**Surface energy, band gap and mean nearest-neighbour distance for films that contain aluminium**

The table below covers 20 films that contain aluminium. For each one it gives the surface energy, band gap and mean nearest-neighbour distance as I computed them with PBE in GPAW 26.7.0.

| crystal | crystal structure | film | surface energy (J/m²) | band gap (eV) | mean nearest-neighbour distance (Å) |
|---|---|---|---|---|---|
| TiNbAlC(11-20) | P-6m2 | 6.2 Å | 2.53 | 0.000 | 2.2325 |
| AlRh(110) | CsCl type | 4.2 Å | 1.91 | 0.000 | 2.5660 |
| VAl(110) | P4/mmm | 3.8 Å | 1.76 | 0.000 | 2.5977 |
| Al2Ru(110) | I4/mmm | 8.9 Å | 1.72 | 0.000 | 2.5708 |
| InAlN2(11-20) | P3m1 | 5.0 Å | 1.48 | 0.662 | 1.9178 |
| AlP(0001) | R-3m | 13.2 Å | 1.43 | 0.000 | 2.3579 |
| TiAlAgRu(110) | F-43m | 4.4 Å | 1.40 | 0.000 | 2.5135 |
| Al2CoNi(110) | Pmm2 | 4.3 Å | 1.32 | 0.000 | 2.4584 |
| Al2CS(11-20) | R3m | 13.8 Å | 1.14 | 0.858 | 2.0256 |
| Al3AsP2(100) | I-4m2 | 5.9 Å | 0.88 | 0.386 | 2.3830 |
| KLaAl8(010) | C2/m | 6.6 Å | 0.82 | 0.000 | 2.8140 |
| BaAl2Si2(010) | Pnma | 4.3 Å | 0.77 | 0.445 | 2.5983 |
| AlGa2AsP2(11-20) | P3m1 | 5.9 Å | 0.77 | 0.496 | 2.3931 |
| Ba3Al3SiGe2(10-10) | R32 | 4.4 Å | 0.67 | 0.000 | 2.7557 |
| Al3InP4(11-20) | P3m1 | 4.0 Å | 0.59 | 2.151 | 2.3388 |
| AlInP2(11-20) | R3m | 4.1 Å | 0.55 | 2.072 | 2.3667 |
| Al2In3As4P(010) | Cm | 8.4 Å | 0.55 | 1.268 | 2.4882 |
| GaAlAs2(11-20) | P3m1 | 8.1 Å | 0.55 | 1.579 | 2.4568 |
| NbAlO4(010) | Cmmm | 9.9 Å | 0.37 | 1.453 | 1.9187 |
| AlGaS3(100) | C2/m | 15.1 Å | 0.15 | 1.592 | 2.3322 |

Crystals with a higher surface energy mostly have a smaller band gap, though not in every case. One case that doesn't fit is InAlN2(11-20) compared with Ba3Al3SiGe2(10-10). The surface energy of InAlN2(11-20) is 1.48 J/m² and that of Ba3Al3SiGe2(10-10) is 0.67 J/m², but the band gap of InAlN2(11-20) (0.662 eV) is larger than the 0.000 eV of Ba3Al3SiGe2(10-10). The mean band gap is 1.538 eV among the 4 crystals that contain indium, against 0.426 eV among those that don't.